Mean nearest-neighbour distances in crystals that contain lead

For this comparison I took 13 crystals that contain lead and calculated their mean nearest-neighbour distances with WC, using GPAW. No calculation lies behind the mean atomic mass. The formula fixes it.

| crystal | mean atomic mass (u) | mean nearest-neighbour distance (Å) |
|---|---|---|
| Y6AlPbC2 (P4/mmm) | 79.16 | 2.617 |
| Sr3PbO (Pm-3m) | 97.21 | 2.775 |
| HfPbO3 (cubic perovskite) | 86.74 | 2.233 |
| Sc2Pd2Pb (P4/mbm) | 101.99 | 2.801 |
| AuPb (NiAs type) | 202.08 | 2.892 |
| CdPbSe2 (Pmn2_1) | 119.39 | 2.816 |
| Pb4SeS3 (Pm-3m) | 125.49 | 2.977 |
| PbS (rock salt) | 119.63 | 2.948 |
| PbO2 (rutile) | 79.73 | 2.170 |
| PbF2 (fluorite) | 81.73 | 2.545 |
| NbPb2 (P6_222) | 169.10 | 2.985 |
| Sr6SnPbO2 (Fm-3m) | 88.36 | 2.769 |
| PbO (CsCl type) | 111.60 | 2.734 |

The mean nearest-neighbour distances range from 2.170 Å for PbO2 up to 2.985 Å for NbPb2. The mean atomic mass and the mean nearest-neighbour distance largely move in step: the higher the one, the larger the other, as a rule. HfPbO3 and Y6AlPbC2 break the pattern. With 86.74 u, HfPbO3 has the higher mean atomic mass (against 79.16 u for Y6AlPbC2), while its mean nearest-neighbour distance of 2.233 Å is smaller than the 2.617 Å of Y6AlPbC2. I find HfPbO3 and Sr6SnPbO2 close in mean atomic mass (86.74 u and 88.36 u) but well apart in mean nearest-neighbour distance (2.233 Å and 2.769 Å).